The following table gives 8 crystals that contain aluminium together with their band gap, density and mean nearest-neighbour distance, as obtained from PBE calculations run in CP2K 2026.2.

```
crystal            band gap (eV)  density (g/cm³)  mean nearest-neighbour distance (Å)
GaAl3As4 (Pmm2)            1.262             3.93                               2.4875
AlB2N3 (P3m1)              3.831             3.34                               1.6068
InAlN2 (R3m)               0.761             5.28                               1.9694
AlAg (R-3m)                0.000             6.61                               2.8110
Al2Ni2CuAg (Amm2)          0.000             6.07                               2.4553
Al2NiPt (Pmn2_1)           0.000             9.08                               2.5092
Al4Ni3Pt (P4/mmm)          0.000             7.78                               2.5326
AlIn3As2P2 (Pm)            0.158             4.55                               2.5377
```

If you sort the table by density, you will find that a higher density generally means a smaller band gap. InAlN2 and AlIn3As2P2 are an example that does not fit. Although the density of InAlN2 is higher (5.28 g/cm³, versus 4.55 g/cm³ for AlIn3As2P2), its band gap is larger (0.761 eV, versus 0.158 eV). Averaged over the 3 crystals that contain nickel, the band gap is 0.000 eV. For the remaining crystals the average is 1.202 eV.